This table summarises the mean nearest-neighbour distance and surface energy of 9 films that contain cobalt. The values are not measured but were calculated with MEAM in LAMMPS.

| crystal | crystal structure | film | mean nearest-neighbour distance (Å) | surface energy (J/m²) |
|---|---|---|---|---|
| Co3Cu2(001) | Immm | 19.0 Å | 2.4720 | 1.54 |
| Fe2CoNi(100) | I4/mmm | 7.3 Å | 2.4316 | 2.16 |
| CoCu3(11-20) | R-3m | 6.2 Å | 2.4567 | 1.55 |
| CoCu4(100) | C2/m | 10.9 Å | 2.5079 | 1.44 |
| Co2Pd(110) | I4/mmm | 7.4 Å | 2.4494 | 2.14 |
| CoCu2(110) | fluorite | 7.8 Å | 2.4304 | 0.86 |
| CoPd(11-20) | R-3m | 6.7 Å | 2.5625 | 2.04 |
| FeCo(001) | Imma | 16.1 Å | 2.4334 | 2.46 |
| CoPt(001) | Pmma | 9.1 Å | 2.5645 | 2.06 |

In these data, knowledge of the surface energy gives little indication of the mean nearest-neighbour distance. The mean surface energy is 1.35 J/m² among the 4 crystals that contain copper and 2.17 J/m² among those that do not.